This table contains density and volume per atom of 15 crystals of space group P4/mmm. The values come from PW91 calculations run in GPAW. The column for mean atomic mass is computed from the formula alone. Volumes from PW91 usually come out slightly larger than measured ones, which makes the densities slightly too low.

| crystal | density (g/cm³) | volume per atom (Å³) | mean atomic mass (u) |
|---|---|---|---|
| GaAlN2 | 5.6 | 9.191 | 31.18 |
| TiTaC2 | 9.8 | 10.747 | 63.21 |
| HfTaC2 | 13.4 | 11.852 | 95.87 |
| ZrTaC2 | 10.3 | 11.996 | 74.05 |
| SrCaSn2O6 | 5.7 | 13.513 | 46.11 |
| CaF2 | 3.1 | 14.041 | 26.02 |
| LiAs | 4.1 | 16.412 | 40.93 |
| Ca2InAgO4 | 4.4 | 17.327 | 45.86 |
| Lu2Ga8Fe | 8.2 | 17.644 | 87.60 |
| Lu2Ga8Cu | 8.0 | 18.291 | 88.30 |
| Y2PN | 4.9 | 18.923 | 55.70 |
| LiMg | 1.3 | 20.362 | 15.62 |
| LiBi | 7.4 | 24.144 | 107.96 |
| PbSnS2 | 6.2 | 25.936 | 97.51 |
| Sb | 6.8 | 29.884 | 121.76 |

The highest density in the table belongs to HfTaC2 (13.4 g/cm³), the lowest to LiMg (1.3 g/cm³). Crystals with a higher density tend to have a higher mean atomic mass as well. Compared with PbSnS2, TiTaC2 has a higher density (9.8 g/cm³ against 6.2 g/cm³) but a lower mean atomic mass (63.21 u against 97.51 u), contrary to the tendency. PbSnS2 has the heavier atoms, yet it is the less dense of the two. The reason is the space they occupy: the volume per atom is 25.936 Å³ for PbSnS2 against 10.747 Å³ for TiTaC2, and density is mean atomic mass divided by volume per atom. The 3 crystals that contain carbon have a mean density of 11.2 g/cm³. For the others the mean is 5.5 g/cm³. The density increases steadily through the series TiTaC2 9.8 g/cm³, ZrTaC2 10.3 g/cm³, HfTaC2 13.4 g/cm³, in which one element is replaced by the next heavier member of its group.